**Calculated distance to the site's neighbours and change in volume per atom of point defects in crystals that contain copper**

In the table, 9 point defects in crystals that contain copper are listed together with their distance to the site's neighbours and change in volume per atom, obtained from r2SCAN calculations performed in the unnamed plane-wave code.

```
crystal      crystal structure                      defect  mean distance to neighbours (Å)  change in volume (%)
CuPN2                    I-42d  Ni-doped, cell of 64 atoms                            2.075                −0.077
CuSbS2                    Pnma                    12.5% Ti                            2.427                 0.224
Al4CuPt                   R-3m  Ge-doped, cell of 24 atoms                            2.519                 0.032
Al4Cu15                 P4/mmm                    12.5% Zn                            2.572                −0.139
CuInS2                   I-42d  Ca-doped, cell of 32 atoms                            2.657                 1.205
Al4CuPt3                    R3  Ag-doped, cell of 32 atoms                            2.671                 1.078
CuAu                    P4/mmm  Mn-doped, cell of 32 atoms                            2.778                 0.792
Cu2ZnSnS4                  I-4                     12.5% I                            2.835                 6.265
CdCuAgSiTe4                I-4                      20% Pb                            3.089                 3.839
```

When the crystals are compared in pairs, the one with the larger distance to the site's neighbours usually also has the larger change in volume per atom. This does not hold for Al4Cu15 with 12.5% Zn compared with CuSbS2 with 12.5% Ti. With a larger distance to the site's neighbours, 2.572 Å versus 2.427 Å, Al4Cu15 with 12.5% Zn nonetheless has a smaller change in volume per atom, −0.139 % versus 0.224 %. The smallest distance to the site's neighbours was calculated for Ni-doped CuPN2, 2.075 Å, whereas CdCuAgSiTe4 with 20% Pb reaches the largest distance to the site's neighbours in the set, 3.089 Å.